Calculations with r2SCAN, carried out in GPAW 26.7.0, gave the distance to the site's neighbours and substitution energy of 7 point defects in crystals that contain arsenic shown in the table.

| crystal | crystal structure | defect | mean distance to neighbours (Å) | substitution energy (eV) |
|---|---|---|---|---|
| Hf2SiAs3 | P-4m2 | Pb-doped, cell of 24 atoms | 2.80 | 2.2 |
| CdAs2 | I4_122 | In-doped, cell of 24 atoms | 2.78 | 0.4 |
| NbSiAs | P4/nmm | Ta-doped, cell of 24 atoms | 2.69 | 0.3 |
| Ga2CuAsSe2 | I-4m2 | Sn-doped, cell of 54 atoms | 2.52 | 1.7 |
| PtAs2 | Pa-3 | Pd-doped, cell of 24 atoms | 2.51 | 0.7 |
| Al2Ga3As5 | R3m | Fe-doped, cell of 30 atoms | 2.43 | 1.6 |
| B5As2P3 | Imm2 | S-doped, cell of 30 atoms | 2.02 | 2.0 |

Of the crystals in the table, Pb-doped Hf2SiAs3 had the largest distance to the site's neighbours (2.80 Å) and S-doped B5As2P3 the smallest distance to the site's neighbours (2.02 Å). No clear relation between the distance to the site's neighbours and the substitution energy was found in this table. With 2.52 Å and 2.51 Å, Sn-doped Ga2CuAsSe2 and Pd-doped PtAs2 hardly differed in distance to the site's neighbours. Their substitution energy, however, was 1.7 eV and 0.7 eV.